# Density of states near the Fermi level, density and volume per atom calculated for crystals that contain gold

We consider 14 crystals that contain gold. Their density of states near the Fermi level, density and volume per atom were calculated at the PBE+D3(BJ) level with CP2K 2026.2 and are listed in the table.

```
crystal        structure  DOS within 0.2 eV of the Fermi level (states/eV per atom)  density (g/cm³)  volume per atom (Å³)
InAuSb2             P3m1                                                        0.5            7.253                 31.78
Ag3Au         Cu3Au type                                                        0.3           12.805                 16.88
GaAuTeS              R3m                                                        0.1            6.910                 25.61
CuAuSn8             C222                                                        0.4            8.064                 24.92
AlAgAu5Sn            R3m                                                        0.3           14.403                 17.85
In2Au       antifluorite                                                        0.3            9.908                 23.83
Ag2AuSn3            Fmm2                                                        0.4            9.784                 21.75
InAuO2              P4mm                                                        0.6           10.085                 14.15
TlAuO2              R-3m                                                        0.3           12.190                 14.76
CdAu2GeO4          P-3m1                                                        0.5            9.876                 13.51
AlAuPbAs2           Pmmm                                                        0.4            7.027                 27.46
CuAuSn2             Pnnm                                                        0.3            9.823                 21.04
AgAu2Bi            P-6m2                                                        0.4           12.924                 22.83
CuAgAu2Sn2          Immm                                                        0.3           11.556                 19.22
```

Among these crystals, AlAgAu5Sn has the highest density, 14.403 g/cm³, and GaAuTeS the lowest, 6.910 g/cm³. Crystals with a higher density tend to have a smaller volume per atom, although the trend is not strict. An example that departs from the trend is AgAu2Bi. Its density of 12.924 g/cm³ lies above the 9.876 g/cm³ of CdAu2GeO4, yet its volume per atom is larger: 22.83 Å³ against 13.51 Å³. Although AgAu2Bi has the larger volume per atom, it is the denser of the two because its atoms are heavier on average, 177.70 u against 80.37 u for CdAu2GeO4. Density is the mean atomic mass divided by the volume per atom, so this difference in mass accounts for the result. Although the density of Ag2AuSn3 (9.784 g/cm³) is close to that of CdAu2GeO4 (9.876 g/cm³), their volumes per atom differ clearly, at 21.75 Å³ and 13.51 Å³. The 5 crystals that contain silver have a mean density of 12.294 g/cm³, the others one of 9.015 g/cm³.